### Surface energy and mean nearest-neighbour distance for a set of films with (11-20) faces

Listed are 10 films with (11-20) faces together with their surface energy and mean nearest-neighbour distance. The numbers come from calculations with PET-OMat-S, run in UPET.

```
crystal         crystal structure    film  surface energy (J/m²)  mean nearest-neighbour distance (Å)
IrRu(11-20)               WC type   5.4 Å                   3.14                                 2.57
ZnAl3C3(11-20)                R3m   6.8 Å                   1.72                                 1.96
ZnSiSb2(11-20)                R3m   4.3 Å                   0.35                                 2.54
TaWN2(11-20)                 P3m1   9.1 Å                   1.03                                 2.01
NbAl(11-20)               WC type  10.3 Å                   1.68                                 2.78
FeNi(11-20)               WC type   3.7 Å                   2.36                                 2.43
YAuGe(11-20)               P6_3mc   8.9 Å                   1.16                                 2.70
SiC(11-20)              NiAs type   8.6 Å                   2.52                                 1.93
Mg4SiGe(11-20)               R-3m   9.0 Å                   0.74                                 2.71
TiZnO3(11-20)                 R3c   5.1 Å                   0.90                                 1.87
```

Knowing the mean nearest-neighbour distance of a crystal here tells you little about its surface energy, because the two do not track each other in any clear way. If you separate out the 3 crystals that contain zinc, their mean surface energy comes to 0.99 J/m². The remaining crystals have a mean of 1.80 J/m².